# Results for crystals that contain selenium: volume per atom and minimum direct gap

Below are 19 crystals that contain selenium with their volume per atom and minimum direct gap. All values come from r2SCAN+D4 calculations run in VASP 6.6.1.

\begin{tabular}{lrrr}
\hline
crystal & structure & volume per atom (Å³) & minimum direct gap (eV) \\
\hline
Mg2GaAgSe4 & Pmn2\_1 & 25.3 & 2.10 \\
Al2SeS & P-6m2 & 23.4 & 2.73 \\
Cd6TeSe3S2 & P3m1 & 28.4 & 0.40 \\
In2Se2S & P3m1 & 25.0 & 0.95 \\
In4TeSeS2 & P3m1 & 29.7 & 0.66 \\
MgZn3Se4 & P3m1 & 23.4 & 2.10 \\
Sb2Te2Se & R3m & 30.9 & 0.55 \\
Zn3CdTe2Se2 & Pm & 26.7 & 1.16 \\
As2Se3 & C2/m & 24.3 & 0.83 \\
Cd2TeSe & R3m & 31.7 & 0.65 \\
MgCd2Se3 & P3m1 & 27.7 & 1.55 \\
Sb2TeSeS & R3m & 27.9 & 0.87 \\
HgSe & P3\_121 & 26.8 & 1.14 \\
Cd2SeS & P3m1 & 26.8 & 1.23 \\
Bi2Sb2Te3Se3 & C2/m & 31.2 & 0.22 \\
Be4CdSe2S3 & R3m & 17.4 & 2.54 \\
Zn2Cd2Te3Se & R3m & 29.9 & 1.03 \\
In2SeS & P-6m2 & 28.3 & 1.01 \\
Al4Te2SeS & P3m1 & 27.4 & 1.87 \\
\hline
\end{tabular}

There is a general tendency for the volume per atom to be smaller in crystals where the minimum direct gap is larger. Compare MgCd2Se3 and As2Se3: the minimum direct gap of MgCd2Se3 is larger (1.55 eV against 0.83 eV), while its volume per atom of 27.7 Å³ is larger than the 24.3 Å³ of As2Se3. The minimum direct gap is largest for Al2SeS and smallest for Bi2Sb2Te3Se3, with values of 2.73 eV and 0.22 eV. Among the 3 crystals that contain antimony, the minimum direct gap averages 0.55 eV. The other crystals average 1.37 eV.